Listed below are the Grüneisen parameter, effective electron mass and effective hole mass of 20 crystals of two elements, as calculated with LDA using Quantum ESPRESSO.

```
crystal               Grüneisen parameter at 300 K  electron mass (mₑ)  hole mass (mₑ)
ZnO (rock salt)                              2.082                0.21            0.74
AgCl (rock salt)                             2.061                0.25            0.58
LiI (rock salt)                              2.010                0.57            0.71
BaO (rock salt)                              1.708                0.48            0.94
BaF2 (fluorite)                              1.578                0.47            3.28
MgO (rock salt)                              1.538                0.36            0.86
SrSe (rock salt)                             1.432                0.36            0.38
BaTe (rock salt)                             1.431                0.33            0.34
BaSe (rock salt)                             1.424                0.38            0.43
SrS (rock salt)                              1.414                0.38            0.48
Li2O (antifluorite)                          1.329                0.50            1.33
Na2Se (antifluorite)                         1.308                0.22            0.69
BeSe (zinc blende)                           0.836                0.34            0.35
ZnTe (zinc blende)                           0.826                0.08            0.18
ZnS (zinc blende)                            0.750                0.17            0.35
AlN (wurtzite)                               0.722                0.32            0.70
BP (zinc blende)                             0.700                0.31            0.28
AlAs (zinc blende)                           0.524                0.31            0.23
AlSb (zinc blende)                           0.502                0.31            0.18
AlP (zinc blende)                            0.457                0.31            0.34
```

In general, a larger effective hole mass is accompanied by a larger Grüneisen parameter. An exception to this trend is AlN: its effective hole mass is larger than that of BaTe (0.70 mₑ vs 0.34 mₑ), yet its Grüneisen parameter is smaller (0.722 vs 1.431). Averaged over the 7 crystals that have the zinc-blende structure, the Grüneisen parameter is 0.656. For the other crystals, the average is 1.541. Comparable values of the effective hole mass are obtained for LiI and AlN (0.71 mₑ and 0.70 mₑ). Their Grüneisen parameters, however, are clearly different: 2.010 for LiI and 0.722 for AlN. The Grüneisen parameter ranges from 0.457 for AlP to 2.082 for ZnO.